Here you find 9 crystals that contain bismuth with their effective electron mass and band gap, all calculated with rSCAN using VASP. I took crystal structures that had already been relaxed with r2SCAN.

| crystal | electron mass (mₑ) | band gap (eV) |
|---|---|---|
| Ca4Bi2O (I4/mmm) | 0.23 | 1.11 |
| Ca8Bi3SbO2 (Amm2) | 0.23 | 1.15 |
| Ca4BiSbO (Cmcm) | 0.23 | 1.16 |
| Ca8BiSb3O2 (Amm2) | 0.24 | 1.20 |
| AlBiO3 (P-3m1) | 0.40 | 1.88 |
| YBiO3 (P-3m1) | 0.57 | 2.51 |
| LaBiO3 (P-3m1) | 0.86 | 2.78 |
| Ca2TaBiO6 (Amm2) | 0.84 | 3.46 |
| Sr2TaBiO6 (Amm2) | 0.90 | 3.65 |

A mean effective electron mass of 0.23 mₑ holds for the 3 crystals that contain antimony, and one of 0.63 mₑ for all others. Crystals with a larger band gap mostly have a larger effective electron mass as well. Among the exceptions I count Ca2TaBiO6 and LaBiO3. Here the crystal with the larger band gap, Ca2TaBiO6 (3.46 eV against 2.78 eV), has the smaller effective electron mass (0.84 mₑ against 0.86 mₑ).